We look at 8 point defects in crystals that contain oxygen. The table gives their change in volume per atom and distance to the site's neighbours. The values were calculated in MACE 0.3.16 with MACE-MPA-0.

| crystal | crystal structure | defect | change in volume (%) | mean distance to neighbours (Å) |
|---|---|---|---|---|
| MgZnSn4O10 | Amm2 | Ga-doped, cell of 48 atoms | -1.002 | 2.07 |
| BaLi2MgP2O8 | P-3 | As-doped, cell of 42 atoms | 1.352 | 1.72 |
| HfSnO4 | I4_1/amd | Zr-doped, cell of 24 atoms | 0.638 | 2.27 |
| Mg3Zn2O5 | Immm | 10% As | 13.723 | 2.58 |
| TiO2 | P2_1/c | 25% Nb | 3.796 | 2.09 |
| HfSiO4 | F-43m | Ga-doped, cell of 24 atoms | 4.745 | 1.84 |
| ScAlBi2O6 | R3 | 25% Cd | -3.441 | 2.39 |
| AlGaO3 | R32 | 12.5% Ge | 0.131 | 1.95 |

The change in volume per atom and the distance to the site's neighbours show no clear relation in this table. The change in volume per atom ranges from -3.441 % for ScAlBi2O6 with 25% Cd to 13.723 % for Mg3Zn2O5 with 10% As.